Formation energy and density of crystals that contain aluminium

6 crystals that contain aluminium with their formation energy and density, calculated with PET-OMat-S in UPET 0.3.1. The mean atomic mass is not a calculated result. It follows from the formula.

| crystal | formation energy (eV/atom) | density (g/cm³) | mean atomic mass (u) |
|---|---|---|---|
| AlPd7 (Fm-3m) | -0.3212 | 10.629 | 96 |
| Ta2Al3Ru3 (Pmmm) | -0.4440 | 10.207 | 93 |
| TiAl2Pt (Pmn2_1) | -0.7093 | 7.954 | 74 |
| Al5Ga2InAs2N6 (Imm2) | -0.5988 | 4.572 | 39 |
| AlGa2InP4 (Aem2) | -0.4172 | 3.801 | 51 |
| Al4AsPN2 (Amm2) | -0.6788 | 3.236 | 30 |

Crystals with a higher mean atomic mass mostly have a higher density. AlGa2InP4 and Al5Ga2InAs2N6 go against this. AlGa2InP4 has the higher mean atomic mass (51 u against 39 u) but a lower density (3.801 g/cm³ against 4.572 g/cm³).

AlGa2InP4 has heavier atoms than Al5Ga2InAs2N6 yet is less dense. The reason is the volume per atom, 22.1 Å³ against 14.1 Å³. AlPd7 has the highest density (10.629 g/cm³), and Al4AsPN2 has the lowest density (3.236 g/cm³).

These calculations do not show whether all of these crystals can be made. Some exist only on paper.